For 14 elemental crystals, the table gives the maximum zone-centre phonon frequency without LO shift and Fermi velocity. The calculations used PBEsol as implemented in VASP.

```
crystal,"max. phonon at Γ, no LO shift (cm⁻¹)",mean Fermi velocity (×10⁵ m/s)
Rb (hcp),48.1,6.82
Hg (P6/mmm),74.2,11.31
K (hcp),76.6,7.90
Sb (I4_1/amd),108.6,13.73
Sn (hcp),108.7,12.48
In (I4_1/amd),118.8,13.12
Zr (P6/mmm),148.3,3.34
Pt (Cmcm),181.5,3.93
Pt (P6_3/mmc),190.3,3.36
Sn (I4/mmm),197.2,15.46
Pd (R-3m),200.9,2.35
Ge (I4/mmm),295.8,16.36
Ni (P6_3/mmc),310.6,2.08
Si (I4/mmm),532.7,17.64
```

We find no clear link between the Fermi velocity and the maximum zone-centre phonon frequency without LO shift here. The maximum zone-centre phonon frequency without LO shift ranges from 48.1 cm⁻¹ for Rb to 532.7 cm⁻¹ for Si.